We calculated the density, formation energy, volume per atom and net spin moment per atom of 7 crystals that contain tungsten. The method was PBEsol, and the program was VASP 6.6.1. The results are in the table.

| crystal | structure | density (g/cm³) | formation energy (eV/atom) | volume per atom (Å³) | net moment per atom (μB) |
|---|---|---|---|---|---|
| TiV2WO8 | P2 | 6.23 | −2.5125 | 10.245 | 0.33 |
| AlWMo3S8 | R3m | 5.56 | −0.8991 | 17.362 | 0.02 |
| CoW7 | Im-3m | 18.41 | 0.1184 | 15.173 | 0.18 |
| CoCuW8Si2 | P422 | 16.12 | −0.0478 | 14.156 | 0.02 |
| Al5CoW2 | P4/mmm | 8.17 | −0.0984 | 14.268 | 0.20 |
| Ni4WMo3O16 | C2 | 6.48 | −1.6486 | 10.282 | 0.33 |
| TiNbCo8W2 | P3m1 | 11.52 | −0.1383 | 11.767 | 0.15 |

The volume per atom ranged from 10.245 Å³ for TiV2WO8 to 17.362 Å³ for AlWMo3S8. Net spin moment per atom and volume per atom tended to move in opposite directions. A larger net spin moment per atom usually came with a smaller volume per atom. An exception appeared with CoW7. Its net spin moment per atom of 0.18 μB exceeded the 0.02 μB of CoCuW8Si2. Its volume per atom of 15.173 Å³ was nonetheless larger than that of CoCuW8Si2, which was 14.156 Å³. Al5CoW2 was another exception. Its net spin moment per atom was larger than that of TiNbCo8W2 (0.20 μB against 0.15 μB). Yet its volume per atom was larger than that of TiNbCo8W2 (14.268 Å³ against 11.767 Å³).

These were calculated crystals. The calculations did not show that all can be made, and some exist only on paper.